## Crystals that contain lead: mean nearest-neighbour distance and density

For this part of the report we calculated the mean nearest-neighbour distance and density of 11 crystals that contain lead using PET-OMAD-S in UPET, and the results are collected in the table. Only the mean atomic mass is not a calculated result here. It follows from the formula alone.

| crystal | structure | mean nearest-neighbour distance (Å) | density (g/cm³) | mean atomic mass (u) |
|---|---|---|---|---|
| Li8PbO6 | R-3 | 1.928 | 4.299 | 23.91 |
| Si3Ge4Pb | Pmm2 | 2.436 | 5.173 | 72.75 |
| Mg3PbS4 | Pm-3m | 2.713 | 4.247 | 51.04 |
| MgPbS2 | P4/mmm | 2.809 | 5.526 | 73.91 |
| GePb3 | P-4m2 | 2.825 | 7.919 | 173.56 |
| Y2Pd2Pb | P4/mbm | 2.856 | 9.121 | 119.57 |
| GePbTe2 | Pm | 2.894 | 7.182 | 133.76 |
| AuPb2 | I4/mcm | 3.012 | 13.356 | 203.79 |
| Pb2TeS | R-3m | 3.037 | 8.098 | 143.51 |
| TlPbBr3 | I4/mcm | 3.045 | 5.915 | 130.26 |
| MgPb2 | P-6m2 | 3.235 | 8.904 | 146.23 |

In general, the mean atomic mass and the mean nearest-neighbour distance go up together, although not in every case. This does not hold for GePb3 and TlPbBr3, though: the mean atomic mass of GePb3 is higher (173.56 u compared with 130.26 u), yet its mean nearest-neighbour distance is smaller than that of TlPbBr3 (2.825 Å compared with 3.045 Å). The largest mean nearest-neighbour distance we found belongs to MgPb2, at 3.235 Å. The smallest belongs to Li8PbO6, at 1.928 Å.